Young's modulus and volume per atom in a set of crystals of three elements

For 11 crystals of three elements, the table lists the Young's modulus and volume per atom as computed with PET-MAD-S 1.6. I ran all calculations in UPET.

```
crystal,Young's modulus (GPa),volume per atom (Å³)
AlGaS3 (C2/m),109.29,18.977
Y2AlIn5 (I4/mmm),80.92,23.567
Zn4Te3Se (P-43m),63.44,26.998
CdSiBi2 (P3m1),21.89,34.588
Hf2SeS (Imm2),203.07,18.147
Cd3Te2Se (Imm2),35.28,33.024
K2PbBr6 (P4/mnc),16.28,34.071
Al5P4N (Imm2),145.52,18.088
TiSi4C5 (Imm2),322.45,10.863
Zn5Te4Se (Cm),65.01,27.279
GeSnO3 (cubic perovskite),206.75,12.944
```

CdSiBi2 shows the largest volume per atom in the table, 34.588 Å³, while TiSi4C5 shows the smallest, 10.863 Å³. I observe a tendency for the Young's modulus to decrease as the volume per atom increases, with some exceptions. Compare CdSiBi2 and K2PbBr6. The volume per atom of CdSiBi2 is larger (34.588 Å³ against 34.071 Å³), but its Young's modulus is higher (21.89 GPa against 16.28 GPa), contrary to the tendency.